# Selected crystals that contain silver and their calculated elastic constant C12, volume per atom and elastic constant C11

For 16 crystals that contain silver, the elastic constant C12, volume per atom and elastic constant C11 given here were obtained from calculations with MACE-MPA-0, performed in MACE.

| crystal | structure | C12 (GPa) | volume per atom (Å³) | C11 (GPa) |
|---|---|---|---|---|
| Cd2AgAuSb2 | R3m | 56.2 | 24.7 | 76 |
| TiZnAg2O4 | P-3m1 | 67.9 | 12.8 | 172 |
| TiCuAgW | P4mm | 107.0 | 15.6 | 214 |
| InAgSO | P3m1 | 44.1 | 20.4 | 72 |
| Cu3AgO2 | R-3m | 67.9 | 14.5 | 94 |
| Co2AgSn | F-43m | 137.2 | 15.1 | 120 |
| InAgO | P4/mmm | 75.3 | 17.3 | 95 |
| Ag2Pd7Sn3 | P3m1 | 110.6 | 17.1 | 172 |
| TiCdAg2O4 | P-3m1 | 63.8 | 14.0 | 131 |
| Ag3IO | Pm-3m | 60.6 | 19.8 | 83 |
| InCu2Ag | F-43m | 104.2 | 16.0 | 96 |
| VAgS3 | R3c | 59.9 | 18.7 | 105 |
| LiAg3O2 | R-3m | 60.3 | 17.2 | 70 |
| Zn8AgAu7 | Pm-3m | 112.8 | 16.1 | 117 |
| CuAg2Sn | P3m1 | 58.4 | 18.8 | 78 |
| InAgSe2 | P3m1 | 38.4 | 29.3 | 53 |

The volume per atom and the elastic constant C11 vary largely in opposite directions: a larger volume per atom usually coincides with a lower elastic constant C11. One deviation concerns Ag2Pd7Sn3 and Cu3AgO2. The volume per atom is larger for Ag2Pd7Sn3, at 17.1 Å³ against 14.5 Å³, but the elastic constant C11 of Ag2Pd7Sn3, 172 GPa, is higher than that of Cu3AgO2, 94 GPa. A further exception is found for Ag3IO and LiAg3O2: Ag3IO has the larger volume per atom of the two (19.8 Å³ against 17.2 Å³), yet its elastic constant C11 of 83 GPa is higher than that of LiAg3O2 (70 GPa). Taken as a group, the 3 crystals that contain titanium reach a mean volume per atom of 14.1 Å³. The mean for the rest of the table is 18.8 Å³.